**Calculated band gaps of crystals that contain calcium**

The values in the table were not taken from experiment but calculated with PBEsol in FLEUR: they gave the band gaps of 13 crystals that contain calcium. The calculations started from structures that had been relaxed with PBE. We obtained the mean atomic mass from the formula of each crystal, not from the calculations.

```
crystal             band gap (eV)  mean atomic mass (u)
CaO (rock salt)             3.557                 28.04
CaCu5 (P6/mmm)              0.000                 59.63
Ca2NF (R-3m)                1.887                 28.29
CaHBr (P6_3/mmc)            3.107                 40.33
Ca3Se2S (P-6m2)             1.865                 51.71
CaZrSb2 (R-3m)              0.000                 93.71
BaCaZr2O6 (Cmmm)            3.077                 45.59
Ca2ZrHfS6 (R3)              1.522                 54.22
CaS (rock salt)             2.266                 36.07
CaZr2PbO6 (P4/mmm)          2.766                 52.57
CaZrAs2 (R-3m)              0.000                 70.29
Ca3HfAs2C (P-6m2)           0.000                 65.80
BaCaHf2O6 (Pmm2)            3.526                 63.04
```

For CaO and BaCaHf2O6, the band gap hardly differed (3.557 eV against 3.526 eV), yet the mean atomic mass was 28.04 u for the first and 63.04 u for the second. The table showed a tendency for the mean atomic mass to be lower in crystals whose band gap was larger. Comparing BaCaHf2O6 with Ca2NF gave a counterexample. The band gap of BaCaHf2O6, 3.526 eV, was larger than that of Ca2NF, 1.887 eV, whereas its mean atomic mass, 63.04 u, was higher than the 28.29 u found for Ca2NF. As is usual for PBEsol, the calculated band gaps were likely smaller than measured ones.